The numbers below are calculated, not measured: volume per atom, band gap and density for 10 crystals that contain magnesium, obtained with PBE in SIESTA 5.4.2.

```
crystal      structure  volume per atom (Å³)  band gap (eV)  density (g/cm³)
CaMgO2          P4/mmm                  12.3           3.01             3.26
MgTe            P6_3mc                  35.0           2.41             3.61
Mg2TeSe          P-4m2                  31.1           2.06             3.40
Mg4ZnTe3S2         R3m                  29.2           1.37             3.46
MgZn4O5            R3m                  12.4           1.11             4.89
Mg3CdHg2Te6         Pm                  35.1           0.81             5.33
MgIn3             R-3m                  25.7           0.00             5.95
Ca2MgGe2Pb       P-4m2                  28.8           0.00             4.39
Li2MgBi         P4/mmm                  21.5           0.00             4.78
Li2MgHg         P4/mmm                  18.3           0.00             5.43
```

If you sort by density, MgIn3 comes out on top with 5.95 g/cm³ and CaMgO2 at the bottom with 3.26 g/cm³. As a rough rule, crystals with a higher density here tend to have a smaller band gap, though not in every case. Compare Mg3CdHg2Te6 with Ca2MgGe2Pb. Although Mg3CdHg2Te6 has the higher density, 5.33 g/cm³ against 4.39 g/cm³, its band gap of 0.81 eV is larger than that of Ca2MgGe2Pb, 0.00 eV. The 4 crystals that contain tellurium have a mean density of 3.95 g/cm³, and the rest have a mean of 4.78 g/cm³.